The table lists maximum atomic spin moment, outward shift of the neighbours and maximum shift of a host atom for 6 point defects in crystals that contain europium. All values were calculated with PBEsol in VASP.

```
crystal,crystal structure,defect,max. spin moment of an atom (μB),mean outward shift of neighbours (Å),max. shift of a host atom (Å)
Eu2CuAgP2,P-6m2,"Cu vacancy, cell of 23 atoms",6.532,0.07,0.08
Eu2Al3Ga,R-3m,"Ga-on-Al antisite, cell of 24 atoms",6.529,0.01,0.03
EuB6,Pm-3m,"Eu vacancy, cell of 27 atoms",6.390,-0.01,0.01
EuAl2,cubic Laves,"Al-on-Eu antisite, cell of 24 atoms",6.524,-0.02,0.13
EuAl9CoPd,P-6m2,"Co-on-Al antisite (10-fold site), cell of 24 atoms",6.567,-0.14,0.35
Eu2Ag2AsP,P-6m2,"Ag vacancy (next to 3 P), cell of 23 atoms",6.550,-0.02,0.10
```

The outward shift of the neighbours spans from -0.14 Å for the Co-on-Al antisite in EuAl9CoPd to 0.07 Å for the Cu vacancy in Eu2CuAgP2. The trend is negative. A larger maximum shift of a host atom usually comes with a smaller outward shift of the neighbours. The Cu vacancy in Eu2CuAgP2 and the Eu vacancy in EuB6 form an exception. The Cu vacancy in Eu2CuAgP2 has a larger maximum shift of a host atom (0.08 Å against 0.01 Å). Its outward shift of the neighbours is larger all the same (0.07 Å against -0.01 Å).